**Maximum atomic spin moments in crystals of space group P4/mmm**

Here we compare 15 crystals of space group P4/mmm. We calculate their maximum atomic spin moments with TPSS, using VASP. The structures come from an earlier relaxation with PBEsol. We obtain the mean atomic mass from the formula alone, not from the calculations.

```
crystal    mean atomic mass (u)  max. spin moment of an atom (μB)
La2AlRuO6                    50                             0.001
MgCu3O4                      35                             0.588
Ba2TiRuO6                    52                             0.732
La2TiCoO6                    48                             0.790
Sr2TiCoO6                    38                             0.940
VPb2BiO6                     77                             0.947
SrZrFe2O6                    39                             1.125
TaNb4VN6                     57                             1.153
BaTi3O6                      38                             1.513
SrTi3O6                      33                             1.581
NbCrCN                       43                             2.426
Mn2FeCo                      56                             2.437
Sr2TiMnO6                    37                             2.595
FePt                        125                             2.963
Mn2FePd                      68                             3.199
```

We find the largest maximum atomic spin moment for Mn2FePd, at 3.199 μB, and the smallest maximum atomic spin moment for La2AlRuO6, at 0.001 μB. Knowing the maximum atomic spin moment of a crystal in this table tells us little about its mean atomic mass. The mean maximum atomic spin moment comes to 2.744 μB for the 3 crystals that contain manganese, against 1.230 μB for the rest. The maximum atomic spin moment hardly separates Sr2TiCoO6 (0.940 μB) from VPb2BiO6 (0.947 μB), but the mean atomic mass does, with 38 u against 77 u.